We calculated the density and volume per atom of 8 crystals that contain tellurium with r2SCAN+D3(BJ), using the unnamed plane-wave code. The table collects the results. The mean atomic mass is not a calculated result. It follows from the formula.

| crystal | structure | density (g/cm³) | volume per atom (Å³) | mean atomic mass (u) |
|---|---|---|---|---|
| WMo2Te2Se2S2 | P3m1 | 7.3 | 21.69 | 94.8 |
| Zn4Hg2Te3Se3 | P3m1 | 6.5 | 27.28 | 106.9 |
| Hg5Te2Se2S | R3m | 7.9 | 30.57 | 144.8 |
| Bi3Te2S | P-3m1 | 7.9 | 32.21 | 152.4 |
| BiTeI | P3m1 | 6.6 | 38.60 | 154.5 |
| PtTeS | P-3m1 | 9.4 | 20.84 | 118.2 |
| Pt6Te6Se5S | P31m | 9.8 | 22.24 | 131.3 |
| AsP3Te6 | Cm | 5.7 | 26.97 | 93.3 |

Crystals with a larger volume per atom mostly have a higher mean atomic mass too. AsP3Te6 and PtTeS go against this. AsP3Te6 has the larger volume per atom, 26.97 Å³ to 20.84 Å³, while its mean atomic mass of 93.3 u is lower than the 118.2 u of PtTeS. A further exception is Zn4Hg2Te3Se3 compared with Pt6Te6Se5S. By volume per atom, Zn4Hg2Te3Se3 comes out ahead with 27.28 Å³ against 22.24 Å³. Its mean atomic mass is nonetheless lower, 106.9 u against 131.3 u.